Results on surface energy, minimum direct gap, ionisation energy and electron affinity for films with (001) faces

The table below lists the surface energy, minimum direct gap, ionisation energy and electron affinity of 17 films with (001) faces, as calculated with PBEsol in Quantum ESPRESSO.

| crystal | crystal structure | film | surface energy (J/m²) | minimum direct gap (eV) | ionisation energy (eV) | electron affinity (eV) |
|---|---|---|---|---|---|---|
| TaAgS3(001) | Pnma | 6.1 Å | 0.2 | 0.445 | 5.7 | 5.21 |
| BiVO4(001) | I4_1/a | 11.6 Å | 0.4 | 2.183 | 7.2 | 5.06 |
| GaN(001) | rock salt | 12.7 Å | 1.1 | 1.644 | 4.7 | 4.57 |
| PdPtSe4(001) | P2_1/c | 8.9 Å | 0.6 | 0.535 | 4.8 | 4.50 |
| ZnO(001) | rock salt | 10.7 Å | 0.8 | 2.282 | 5.2 | 4.37 |
| TiCu4S4(001) | I-42m | 5.2 Å | 0.5 | 1.116 | 5.0 | 4.28 |
| CdSb(001) | Pbca | 17.1 Å | 0.3 | 0.528 | 4.4 | 4.04 |
| CaMoO4(001) | I4_1/a | 5.7 Å | 0.4 | 3.633 | 7.4 | 3.73 |
| Cu2S(001) | P4_32_12 | 13.0 Å | 0.6 | 1.022 | 4.6 | 3.65 |
| BiPO4(001) | Cmcm | 10.8 Å | 0.4 | 3.856 | 7.3 | 3.44 |
| AlHO2(001) | Pa-3 | 11.9 Å | 1.0 | 4.300 | 7.0 | 2.75 |
| SnF2(001) | P2_12_12_1 | 8.2 Å | 0.1 | 4.199 | 5.8 | 2.18 |
| NaBr(001) | rock salt | 11.9 Å | 0.1 | 4.219 | 6.4 | 2.18 |
| NaClO4(001) | Cmcm | 10.7 Å | 0.1 | 5.988 | 7.6 | 2.00 |
| Ba2ZnO3(001) | C2/c | 6.2 Å | 0.8 | 2.230 | 4.1 | 1.89 |
| NaCl(001) | rock salt | 11.2 Å | 0.2 | 5.014 | 6.7 | 1.69 |
| BaLa2HfO6(001) | P2_1/c | 17.4 Å | 1.0 | 3.058 | 4.0 | 1.13 |

The largest minimum direct gap in the table belongs to NaClO4(001) (5.988 eV), the smallest to TaAgS3(001) (0.445 eV). The table shows a tendency for the electron affinity to decrease as the minimum direct gap increases, though not without exceptions. This does not hold for BiVO4(001) and CdSb(001). The minimum direct gap is 2.183 eV for BiVO4(001) and 0.528 eV for CdSb(001), while the electron affinity is 5.06 eV and 4.04 eV, so the electron affinity of BiVO4(001) is larger. A distinction can be drawn between the 3 crystals that contain sodium, with a mean minimum direct gap of 5.074 eV, and the rest, with 2.216 eV.